I ran PBE calculations in Quantum ESPRESSO 7.5 for 6 point defects in crystals that contain rhodium, and the table gives the resulting density of states near the Fermi level and maximum atomic spin moment.

<table>
<tr><th>crystal</th><th>crystal structure</th><th>defect</th><th>DOS within 0.4 eV of the Fermi level (states/eV per atom)</th><th>max. spin moment of an atom (μB)</th></tr>
<tr><td>AlRh</td><td>CsCl type</td><td>25% Mo</td><td>0.835</td><td>1.005</td></tr>
<tr><td>PtRhO4</td><td>Cmmm</td><td>Fe-doped, cell of 24 atoms</td><td>0.565</td><td>1.300</td></tr>
<tr><td>Al2CoRh</td><td>P4/mmm</td><td>Rh-on-Co antisite, cell of 32 atoms</td><td>0.354</td><td>0.343</td></tr>
<tr><td>Al4CoRhRu2</td><td>P4/mmm</td><td>25% Mo</td><td>0.557</td><td>0.848</td></tr>
<tr><td>CoRh</td><td>WC type</td><td>12.5% Pd</td><td>1.183</td><td>2.020</td></tr>
<tr><td>Al3CoPtRh</td><td>P4mm</td><td>Pt-on-Co antisite, cell of 24 atoms</td><td>0.441</td><td>0.888</td></tr>
</table>

The density of states near the Fermi level ranged from 0.354 states/eV per atom for the Rh-on-Co antisite in Al2CoRh up to 1.183 states/eV per atom for CoRh with 12.5% Pd. Crystals with a larger maximum atomic spin moment mostly had a higher density of states near the Fermi level as well. Fe-doped PtRhO4 and AlRh with 25% Mo did not fit this. The maximum atomic spin moment of Fe-doped PtRhO4 was larger (1.300 μB against 1.005 μB), but its density of states near the Fermi level was lower, 0.565 states/eV per atom against 0.835 states/eV per atom.